Table 1 gives calculated values of maximum atomic spin moments for 11 crystals of four elements. The calculations used vdW-DF2 and were run in SIESTA. The geometries used here come from an earlier relaxation with PBEsol. Unlike the other columns, the mean atomic mass comes from the formula alone.

```
crystal      structure  max. spin moment of an atom (μB)  mean atomic mass (u)
MnFe3NiPt           Pm                              2.60                 79.37
Fe3NiCuPt           Pm                              2.68                 80.81
V2AlGaO6            R3                              1.80                 29.46
TiNi4SiO8        F-43m                              1.55                 31.34
MnFe2NiPt2      P4/mmm                              3.62                102.58
TiAlGa2O6           R3                              0.83                 31.03
Ti2MnFeO6           R3                              4.28                 30.25
HfTi2VO8         P-4m2                              0.92                 37.76
MnFe2Pd5Pt2       P4mm                              3.88                108.89
BaSrCr2O6        Fm-3m                              1.67                 42.49
Ti2MnNiO6           R3                              4.23                 30.54
```

The mean atomic mass varies without a clear dependence on the maximum atomic spin moment. Averaged over the 5 crystals that contain manganese, the maximum atomic spin moment is 3.72 μB. For the rest of the table the mean is 1.57 μB. Ti2MnFeO6 shows the largest maximum atomic spin moment in the table, with 4.28 μB. TiAlGa2O6 lies at the other end, with 0.83 μB.